For 9 films that contain oxygen, we calculated the minimum direct gap, electron affinity and ionisation energy with rev-vdW-DF2, using CP2K. The results are collected in the table below. All structures were taken from an earlier relaxation with PBE.

| crystal | crystal structure | film | minimum direct gap (eV) | electron affinity (eV) | ionisation energy (eV) |
|---|---|---|---|---|---|
| ZrHfSO3(010) | – | 10 Å, S at the surface | 2.4 | 4.9 | 7.24 |
| ZrHfSeO3(010) | – | 10 Å, Se at the surface | 2.2 | 4.8 | 6.66 |
| MgTi2O5(001) | Cmcm | 10.1 Å | 2.5 | 4.3 | 6.41 |
| BaAgO2(001) | Cmcm | 4.4 Å | 0.3 | 4.3 | 4.49 |
| Sr2ZrSnO6(100) | P4/mbm | 8.7 Å | 2.0 | 4.1 | 6.16 |
| LiNbO3(10-11) | R-3 | 13.0 Å | 3.7 | 4.1 | 7.69 |
| ZrHfO4(010) | – | 10 Å, O at the surface | 3.4 | 4.0 | 7.31 |
| LaNbO4(001) | I4_1/a | 8.8 Å | 3.9 | 3.2 | 7.08 |
| Al2O3(100) | C2/m | 11.6 Å | 4.5 | 2.8 | 7.12 |

ZrHfSO3(010) has the largest electron affinity in the table, at 4.9 eV, and Al2O3(100) has the smallest electron affinity, at 2.8 eV. On the whole, the electron affinity falls as the minimum direct gap rises.

One departure concerns ZrHfSO3(010) and BaAgO2(001). With 2.4 eV, ZrHfSO3(010) has a larger minimum direct gap than BaAgO2(001) with 0.3 eV, but its electron affinity is larger: 4.9 eV compared with 4.3 eV. Another case runs against the tendency as well. Although the minimum direct gap of MgTi2O5(001) (2.5 eV) is larger than that of Sr2ZrSnO6(100) (2.0 eV), the electron affinity of MgTi2O5(001) is larger than that of Sr2ZrSnO6(100), with 4.3 eV against 4.1 eV. Of the crystals listed, 3 contain hafnium. Their electron affinity averages 4.6 eV, against 3.8 eV for the remaining ones.